## Results for crystals of space group P2: band gap and lattice parameter c

The table below covers 18 crystals of space group P2. Its columns give the band gap and lattice parameter c. None of these values was measured. They come from LDA calculations in SIESTA.

| crystal | band gap (eV) | c (Å) |
|---|---|---|
| ZrHfTiMoO8 | 0.000 | 5.72 |
| Si10GeSn5 | 0.000 | 5.78 |
| Ti2Al5Ni | 0.000 | 4.75 |
| AuPdSn6Bi2 | 0.000 | 6.64 |
| TiTaWSi6 | 0.000 | 4.67 |
| HfTi2VO8 | 0.000 | 5.52 |
| Si4GeSn3 | 0.000 | 5.84 |
| TiTaNbSi6 | 0.000 | 4.71 |
| TiTaVSi6 | 0.000 | 4.64 |
| NiAuSn6Bi2 | 0.000 | 6.56 |
| AlCuW2O8 | 0.837 | 4.86 |
| AuW2SbO8 | 1.112 | 5.43 |
| ZnCdMo2O8 | 2.107 | 4.91 |
| ZnCdWMoO8 | 2.367 | 4.93 |
| MgCdW2O8 | 3.027 | 4.98 |
| Y2TaNbO8 | 3.445 | 5.24 |
| ScTa2AlO8 | 3.559 | 4.95 |
| Sc2TaNbO8 | 3.649 | 5.04 |

The band gap and the lattice parameter c do not follow each other in any clear way in this set. AuPdSn6Bi2 has the largest lattice parameter c in the table, at 6.64 Å. TiTaVSi6 has the smallest lattice parameter c, at 4.64 Å.